Computed outward shift of the neighbours, maximum gap near the Fermi level, maximum shift of a host atom and defect formation energy in point defects in crystals that contain gallium

The following table gives the outward shift of the neighbours, maximum gap near the Fermi level, maximum shift of a host atom and defect formation energy of 16 point defects in crystals that contain gallium. Every value in it was calculated with r2SCAN in the unnamed plane-wave code.

| crystal | crystal structure | defect | mean outward shift of neighbours (Å) | max. gap near the Fermi level (eV) | max. shift of a host atom (Å) | defect formation energy (eV) |
|---|---|---|---|---|---|---|
| GaBO3 | R-3c | B vacancy, cell of 39 atoms | 0.038 | 3.311 | 0.04 | 11.1 |
| Al2GaN3 | Cmc2_1 | Al-on-Ga antisite, cell of 48 atoms | -0.049 | 4.005 | 0.06 | -2.0 |
| Al5GaN6 | Cm | Ga-on-Al antisite (site 3 of 5), cell of 36 atoms | 0.049 | 4.218 | 0.06 | 2.0 |
| Sc3GaO6 | R-3 | Sc-on-Ga antisite, cell of 40 atoms | 0.072 | 4.764 | 0.08 | -4.5 |
| ZnGa2O4 | spinel | Zn vacancy, cell of 27 atoms | 0.115 | 2.533 | 0.13 | 6.9 |
| Al2GaAs2P | Cm | P-on-Ga antisite, cell of 36 atoms | 0.061 | 0.773 | 0.13 | 2.9 |
| Ga3In2Sb5 | C2 | In-on-Ga antisite (site 1 of 2), cell of 30 atoms | 0.135 | 0.265 | 0.14 | 0.0 |
| Al3Ga3SbAs5 | P3m1 | As-on-Sb antisite, cell of 48 atoms | -0.120 | 0.536 | 0.14 | -0.7 |
| ScGaO3 | Cm | O vacancy (next to 1 Ga and 3 Sc), cell of 29 atoms | -0.044 | 2.361 | 0.24 | 6.1 |
| Al2GaInO6 | R3 | Ga vacancy, cell of 39 atoms | 0.178 | 3.032 | 0.27 | 9.7 |
| Ga2Ag2Te3S | C2 | S-on-Te antisite (site 1 of 2), cell of 32 atoms | -0.228 | 0.884 | 0.29 | -0.3 |
| GaInN2 | P3m1 | N vacancy (next to 3 Ga and 1 In), cell of 35 atoms | 0.037 | 1.545 | 0.34 | 2.9 |
| ScAl2GaN4 | Pm | Al vacancy (site 2 of 2), cell of 31 atoms | 0.275 | 2.370 | 0.36 | 9.1 |
| Ga3InAs4 | Amm2 | As vacancy (next to 2 Ga and 2 In), cell of 31 atoms | -0.250 | 0.231 | 0.56 | 2.5 |
| GaSb3Te2Se4 | – | Te-on-Sb antisite (next to 6 Se), sheet, cell of 20 atoms | 0.059 | 0.301 | 0.61 | 1.3 |
| GaIn2P3 | P3m1 | P vacancy (site 6 of 6), cell of 35 atoms | -0.057 | 0.273 | 0.61 | 3.6 |

If I average the maximum shift of a host atom over the 5 crystals that contain indium, I get 0.38 Å. For the rest the mean is 0.19 Å. As a rough rule, the larger the maximum gap near the Fermi level, the smaller the maximum shift of a host atom, with some exceptions. Not every pair fits. For the Al vacancy in ScAl2GaN4 and the In-on-Ga antisite in Ga3In2Sb5 the maximum gap near the Fermi level is 2.370 eV and 0.265 eV, the maximum shift of a host atom 0.36 Å and 0.14 Å, so the Al vacancy in ScAl2GaN4 has the larger maximum shift of a host atom in spite of its larger maximum gap near the Fermi level.

The defect energies refer to neutral defects, with atoms taken from or given to the pure elements.